Given below: volume per atom and density of 19 elemental crystals. All values were calculated with PBEsol, using the unnamed plane-wave code.

| crystal | structure | volume per atom (Å³) | density (g/cm³) |
|---|---|---|---|
| Pb | Pm-3m | 32.20 | 10.69 |
| Ge | Im-3m | 28.65 | 4.21 |
| Mg | Pm-3m | 26.95 | 1.50 |
| Cl | Cmce | 26.93 | 2.19 |
| In | Fmmm | 25.55 | 7.46 |
| Mg | I4/mmm | 22.54 | 1.79 |
| Se | bcc | 19.23 | 6.82 |
| S | I4/mmm | 18.92 | 2.81 |
| Ge | P6/mmm | 18.36 | 6.57 |
| Al | Pm-3n | 16.60 | 2.70 |
| Si | I4_1/amd | 15.01 | 3.11 |
| Mn | diamond | 14.55 | 6.27 |
| Ru | bcc | 13.77 | 12.19 |
| Rh | hcp | 13.56 | 12.60 |
| V | P6_3/mmc | 13.41 | 6.31 |
| Cu | R3m | 11.32 | 9.32 |
| Co | Pm-3n | 10.64 | 9.20 |
| C | Fmmm | 9.66 | 2.06 |
| C | diamond | 5.61 | 3.55 |

Rh has the highest density in the table, 12.60 g/cm³, and Mg (Pm-3m) the lowest, 1.50 g/cm³. There is no clear relation between the volume per atom and the density of these crystals. The density follows from two quantities: the mean atomic mass in u and the volume per atom in Å³. Their ratio, times 1.6605, is the density in g/cm³. Though Rh and V differ little in volume per atom (13.56 Å³ against 13.41 Å³), their densities differ clearly (12.60 g/cm³ against 6.31 g/cm³).